### Calculated mean nearest-neighbour distance, density and minimum direct gap of crystals that contain aluminium

For 19 crystals that contain aluminium, we calculated the mean nearest-neighbour distance, density and minimum direct gap with r2SCAN as implemented in VASP 6.6.1.

```
crystal	structure	mean nearest-neighbour distance (Å)	density (g/cm³)	minimum direct gap (eV)
BaTiAl2O6	I-42m	1.9823	5.276	2.06
AlInAsP	Cm	2.4373	4.253	1.57
Al2GaIn2Sb5	Cm	2.7011	5.069	0.75
Al7As6P	R3m	2.4367	3.527	2.54
Y3AlInN5	R3m	2.3287	6.132	1.86
Al3Ga2InAs6	P31m	2.4693	4.588	1.26
LuYAl2O6	I-42m	1.9564	6.923	4.35
Al5CuS8	F-43m	2.3027	3.071	1.84
AlGaB2N4	Cm	1.6680	4.359	4.48
Zr2Al2O7	C2/m	1.8090	4.197	4.11
AlIn3N4	R-3m	2.2371	7.677	1.33
AlSbO4	P3_121	1.7715	3.850	3.46
SrAl2B2Se7	R32	2.1236	3.166	2.33
AlGa2Sb3	Pm	2.6599	5.059	0.69
Al5InN6	P2/m	2.0322	5.127	4.39
NaAlO2	Fd-3m	2.1111	2.179	2.06
AlIn5N6	Cm	2.0681	6.461	0.33
AlAgS2	P3m1	2.4087	4.516	2.40
LaAlS3	R-3c	2.4890	4.253	1.78
```

Across the table, the density spans from 2.179 g/cm³ for NaAlO2 up to 7.677 g/cm³ for AlIn3N4. The data give no clear sign that the minimum direct gap depends on the density. Al2GaIn2Sb5 and Al5InN6 have nearly the same density, 5.069 g/cm³ and 5.127 g/cm³, but their minimum direct gap differs clearly, 0.75 eV against 4.39 eV. Averaged over the 5 crystals that contain nitrogen, the density is 5.951 g/cm³, against 4.280 g/cm³ for the rest.